For 9 films with (110) faces, the work function and density of states near the Fermi level were calculated with LDA in VASP, and the results are collected below. The geometries were taken from an earlier relaxation with PBEsol, a method different from the one used here.

| crystal | crystal structure | film | work function (eV) | DOS within 0.2 eV of the Fermi level (states/eV per atom) |
|---|---|---|---|---|
| FeRu2Pb(110) | Heusler | 11.0 Å | 4.709 | 1.190 |
| TaNb4O5(110) | – | 10 Å, Ta at the surface | 3.760 | 0.606 |
| ZrTiSi4(110) | F222 | 8.5 Å | 4.233 | 0.644 |
| Zr2CN(110) | P4/mmm | 13.8 Å | 3.328 | 0.260 |
| AlCoAg(110) | I4mm | 12.2 Å | 4.883 | 0.685 |
| NaInPtPb(110) | F-43m | 9.7 Å | 3.278 | 0.330 |
| MnCdCoSi(110) | P4mm | 5.8 Å | 4.743 | 0.898 |
| Nb4SbO5(110) | – | 10 Å, Sb at the surface | 4.357 | 0.542 |
| TiNbGe4(110) | F222 | 8.6 Å | 4.340 | 0.688 |

On the whole, the work function is larger where the density of states near the Fermi level is higher, although the rule is not strict. Not every pair fits, however. Compared with AlCoAg(110), FeRu2Pb(110) has the higher density of states near the Fermi level, 1.190 states/eV per atom against 0.685 states/eV per atom, and still its work function of 4.709 eV is smaller than the 4.883 eV of AlCoAg(110). Of the crystals in the table, FeRu2Pb(110) has the highest density of states near the Fermi level, at 1.190 states/eV per atom, while Zr2CN(110) has the lowest, at 0.260 states/eV per atom.